Crystals that contain oxygen compared by band gap, effective hole mass and effective electron mass

We calculate the band gap, effective hole mass and effective electron mass of 7 crystals that contain oxygen. We use vdW-DF and run the calculations in SIESTA. The table below shows the results. PBE provides the relaxed structures. The calculations here start from them. The formula fixes the mean atomic mass. The calculations do not produce it.

| crystal | structure | band gap (eV) | mean atomic mass (u) | hole mass (mₑ) | electron mass (mₑ) |
|---|---|---|---|---|---|
| ZrHfSiGeO8 | Cm | 3.573 | 41.5 | 5.00 | 1.032 |
| Sr2LaRuO6 | R-3 | 0.368 | 51.1 | 3.95 | 0.815 |
| LuScGe2O7 | C2 | 4.047 | 43.4 | 2.71 | 0.488 |
| PbZrO3 | Amm2 | 2.842 | 69.3 | 0.65 | 0.373 |
| ZrSn2Pb3O9 | Pmm2 | 1.351 | 72.9 | 1.82 | 0.363 |
| Mg9ZnCd2O12 | C2/m | 2.665 | 29.2 | 1.08 | 0.351 |
| MgZn2O3 | Imm2 | 1.819 | 33.8 | 0.73 | 0.251 |

The effective electron mass and the effective hole mass tend to rise together. A larger effective electron mass usually goes with a larger effective hole mass. An exception is PbZrO3 against Mg9ZnCd2O12. Its effective electron mass is larger (0.373 mₑ against 0.351 mₑ), yet its effective hole mass is smaller (0.65 mₑ against 1.08 mₑ).